For 9 sheets that contain sulfur we tabulate the mean nearest-neighbour distance, layer spacing and interlayer binding energy. These are computed results, obtained with MACE-MPA-0+D3(BJ) using MACE 0.3.16.

<table>
<tr><th>crystal</th><th>form</th><th>mean nearest-neighbour distance (Å)</th><th>layer spacing (Å)</th><th>binding energy of the two layers (J/m²)</th></tr>
<tr><td>WTeS</td><td>turned 180°, S over a hollow</td><td>2.527</td><td>6.43</td><td>0.7400</td></tr>
<tr><td>MoS2</td><td>turned 180°, S over a hollow</td><td>2.412</td><td>6.15</td><td>0.5726</td></tr>
<tr><td>ZrS2</td><td>turned 180°, S over a deeper S</td><td>2.563</td><td>5.86</td><td>0.3902</td></tr>
<tr><td>GaInSeS</td><td>turned 180°, Se over Ga</td><td>2.524</td><td>8.16</td><td>0.3270</td></tr>
<tr><td>Ga2SeS</td><td>parallel, S over a hollow</td><td>2.410</td><td>8.04</td><td>0.3105</td></tr>
<tr><td>InS</td><td>turned 180°, S over a hollow</td><td>2.535</td><td>8.23</td><td>0.3000</td></tr>
<tr><td>MoTeS</td><td>turned 180°, S over Te</td><td>2.523</td><td>7.04</td><td>0.2944</td></tr>
<tr><td>SiSnCS</td><td>turned 180°, Sn over Sn</td><td>2.000</td><td>7.40</td><td>0.2409</td></tr>
<tr><td>GaInS2</td><td>parallel, S over S</td><td>2.451</td><td>8.48</td><td>0.2069</td></tr>
</table>

There is a tendency, rather than a strict rule, for a higher interlayer binding energy to accompany a smaller layer spacing. Compare GaInSeS with MoTeS. The interlayer binding energy is 0.3270 J/m² for GaInSeS and 0.2944 J/m² for MoTeS, so GaInSeS has the higher interlayer binding energy, but its layer spacing is larger: 8.16 Å against 7.04 Å. Averaged over the 3 crystals that contain indium, the interlayer binding energy is 0.2780 J/m². For the remaining crystals it is 0.4248 J/m². Of the crystals listed, WTeS has the highest interlayer binding energy (0.7400 J/m²) and GaInS2 the lowest (0.2069 J/m²).